Calculations with PW91 in Quantum ESPRESSO were performed for 17 crystals that contain aluminium, and the resulting minimum direct gaps are collected in the table below. Prior to these calculations, all structures were relaxed with PBEsol. It should be noted that the mean atomic mass is taken from the formula rather than from the calculations.

\begin{tabular}{lrr}
\hline
crystal & mean atomic mass (u) & minimum direct gap (eV) \\
\hline
Al2O3 (R-3c) & 20.39 & 6.15 \\
CaHfAl2O6 (P4/mmm) & 36.85 & 3.03 \\
MgHfAl2O6 (P4/mmm) & 35.28 & 3.03 \\
GaAlN2 (P3m1) & 31.18 & 2.92 \\
BaHfAl2O6 (P4/mmm) & 46.58 & 2.67 \\
AlInO3 (R3c) & 37.96 & 2.49 \\
YAlGa2N4 (Pm) & 38.92 & 2.14 \\
ScAlGaN3 (P3m1) & 30.61 & 2.03 \\
YSc3Al3In2N9 (P31m) & 36.69 & 2.00 \\
Sc2Al2InN5 (Immm) & 32.87 & 1.63 \\
Al5As3P2 (Imm2) & 42.16 & 1.46 \\
Al2GaAs3 (Imm2) & 58.08 & 1.38 \\
Al2InAs2P (Cm) & 58.27 & 1.31 \\
Al4Sb3P (P-43m) & 63.02 & 1.00 \\
Al2GaSbAs2 (I-4m2) & 65.88 & 0.90 \\
Al2Ga2SbAs3 (Fmm2) & 67.49 & 0.70 \\
Al4BiSbP2 (Pmm2) & 62.58 & 0.29 \\
\hline
\end{tabular}

For most entries, a higher mean atomic mass is accompanied by a smaller minimum direct gap. An exception is found in CaHfAl2O6 and ScAlGaN3: CaHfAl2O6 has the higher mean atomic mass of the two (36.85 u against 30.61 u), yet its minimum direct gap is larger than that of ScAlGaN3 (3.03 eV against 2.03 eV). A further exception is given by BaHfAl2O6 and Sc2Al2InN5. The higher mean atomic mass is found for BaHfAl2O6 (46.58 u against 32.87 u), yet its minimum direct gap (2.67 eV) is larger than that of Sc2Al2InN5 (1.63 eV). Averaged over the 5 crystals that contain oxygen, the minimum direct gap is 3.47 eV, and averaged over the others, 1.48 eV. Al2O3 is found to have the largest minimum direct gap in the table (6.15 eV), while Al4BiSbP2 has the smallest (0.29 eV).